**Results for crystals that contain lithium: densities of states near the Fermi level**

Calculations with r2SCAN in GPAW yield the densities of states near the Fermi level for 12 crystals that contain lithium. These values make up the table. The calculations start from structures relaxed with another method, PBEsol. The mean atomic mass in the table comes from the chemical formula, not from the calculations.

\begin{tabular}{lrrr}
\hline
crystal & structure & mean atomic mass (u) & DOS within 0.2 eV of the Fermi level (states/eV per atom) \\
\hline
Li2AuSb & F-43m & 83 & 0.05 \\
LiAl & Fd-3m & 17 & 0.13 \\
LiIn2Pt & Heusler & 108 & 0.22 \\
LiAl & WC type & 17 & 0.26 \\
Li2CuP & Heusler & 27 & 0.26 \\
Li2CuAs & Heusler & 38 & 0.27 \\
LiPd & CsCl type & 57 & 0.28 \\
LiRh2Sn & Heusler & 83 & 0.29 \\
Li2CuSb & Heusler & 50 & 0.30 \\
LiPb & CsCl type & 107 & 0.32 \\
Li4Mg & C2/m & 10 & 0.46 \\
Ca4Li2CdHg & R-3m & 61 & 0.86 \\
\hline
\end{tabular}

Among these crystals, Ca4Li2CdHg reaches the highest density of states near the Fermi level. The crystal with the lowest density of states near the Fermi level is Li2AuSb. No clear trend links the mean atomic mass to the density of states near the Fermi level here. The density of states near the Fermi level climbs steadily in the series Li2CuP 0.26 states/eV per atom, Li2CuAs 0.27 states/eV per atom, Li2CuSb 0.30 states/eV per atom, in which one element descends its group.